Table of surface energy, density of states near the Fermi level and mean nearest-neighbour distance for films with (100) faces

We calculated the surface energy, density of states near the Fermi level and mean nearest-neighbour distance of 7 films with (100) faces with PBEsol. The runs were done in CP2K. The table shows the results.

```
crystal         crystal structure    film  surface energy (J/m²)  DOS within 0.2 eV of the Fermi level (states/eV per atom)  mean nearest-neighbour distance (Å)
ZrTiCoSi2(100)              I-4m2   3.8 Å                   1.90                                                       0.94                                2.420
TiAl3(100)                 I4/mmm   7.6 Å                   1.99                                                       0.75                                2.710
NiIrSi2(100)               Pmn2_1   3.4 Å                   2.20                                                       0.72                                2.239
RuO2(100)                P4_2/mnm  11.2 Å                   1.71                                                       0.60                                1.928
NiPtGe2(100)               Pmn2_1   7.2 Å                   1.52                                                       0.49                                2.406
Pd2SiGe(100)               Pmn2_1   3.5 Å                   1.34                                                       0.49                                2.342
NiPdGe2(100)               Pmn2_1   7.0 Å                   1.46                                                       0.48                                2.388
```

The surface energy is highest for NiIrSi2(100) (2.20 J/m²) and lowest for Pd2SiGe(100) (1.34 J/m²). The density of states near the Fermi level and the surface energy tend to rise together. A higher density of states near the Fermi level mostly goes with a higher surface energy. One exception is ZrTiCoSi2(100). It has a higher density of states near the Fermi level than NiIrSi2(100) (0.94 states/eV per atom against 0.72 states/eV per atom), but a lower surface energy (1.90 J/m² against 2.20 J/m²). Split the table into the 3 crystals that contain germanium and the rest. The mean surface energy is 1.44 J/m² for the first group and 1.95 J/m² for the second.